Below are 8 cadmium-doped crystals. For each, the table gives change in volume per atom, density of states near the Fermi level, substitution energy and distance to the site's neighbours as calculated with PBE in GPAW 26.7.0.

| crystal | crystal structure | defect | change in volume (%) | DOS within 0.4 eV of the Fermi level (states/eV per atom) | substitution energy (eV) | mean distance to neighbours (Å) |
|---|---|---|---|---|---|---|
| AlInBAs3 | P3m1 | Cd-doped, cell of 24 atoms | -1.30 | 0.108 | 0.31 | 2.5819 |
| GaNi | CsCl type | Cd-doped, cell of 32 atoms | 1.41 | 0.477 | 0.74 | 2.6520 |
| ZnAl4Cu | I422 | Cd-doped, cell of 24 atoms | 4.13 | 0.282 | 1.40 | 2.7753 |
| Ga2InAu2 | P6_3/mmc | Cd-doped, cell of 30 atoms | -0.14 | 0.369 | 0.17 | 2.8961 |
| Ti2GaAs3 | P-6m2 | Cd-doped, cell of 24 atoms | -1.37 | 0.517 | -0.18 | 2.9137 |
| Ta2Ga3 | P4/m | Cd-doped, cell of 30 atoms | 0.78 | 0.447 | 0.57 | 2.9199 |
| Al2Cu | I4/mcm | Cd-doped, cell of 24 atoms | 1.71 | 0.362 | 0.65 | 3.0083 |
| LiZnSb | Pmmn | Cd-doped, +0.5% biaxial strain in the (100) plane, cell of 24 atoms | 2.04 | 0.150 | 1.52 | 3.1636 |

- The highest substitution energy is that of Cd-doped LiZnSb, at 1.52 eV. The lowest substitution energy is that of Cd-doped Ti2GaAs3, at -0.18 eV.
- Substitution energy and change in volume per atom tend to rise together. Where the substitution energy is higher, the change in volume per atom is mostly larger.
- An example that breaks the trend is Cd-doped AlInBAs3, whose substitution energy of 0.31 eV is higher than the 0.17 eV of Cd-doped Ga2InAu2, but whose change in volume per atom of -1.30 % is smaller than the -0.14 % of Cd-doped Ga2InAu2.
- The mean substitution energy is 0.33 eV over the 4 crystals that contain gallium. Over the others it is 0.97 eV.

All defects are neutral. Energies refer to exchange of atoms with the pure elements.